We calculated the maximum atomic spin moment and gap between filled and empty levels of 7 point defects in crystals that contain zinc with TASK. The calculations used VASP. The table gives the results. We used structures relaxed with r2SCAN.

| crystal | crystal structure | defect | max. spin moment of an atom (μB) | gap between filled and empty levels (eV) |
|---|---|---|---|---|
| ZnSnP2 | I-42d | Nb-doped, cell of 32 atoms | 0.74 | 0.13 |
| ZnS | P6_3mc | Sc-doped, cell of 36 atoms | 0.70 | 0.00 |
| ZnMoO4 | P2/c | Ag-doped, cell of 24 atoms | 0.47 | 0.05 |
| ZnTe | wurtzite | Bi-doped, cell of 36 atoms | 0.36 | 0.00 |
| ZnN6 | C2 | Ag interstitial, cell of 29 atoms | 0.19 | 0.92 |
| MgZnAl2Ga2O8 | Imm2 | Mg-on-Ga antisite, cell of 28 atoms | 0.15 | 0.00 |
| ZnAg2SiTe4 | I-4 | Bi-doped, cell of 40 atoms | 0.12 | 0.16 |

For maximum atomic spin moment, Nb-doped ZnSnP2 stands at the top with 0.74 μB. Bi-doped ZnAg2SiTe4 stands at the bottom with 0.12 μB. No clear trend connects the maximum atomic spin moment with the gap between filled and empty levels in this set.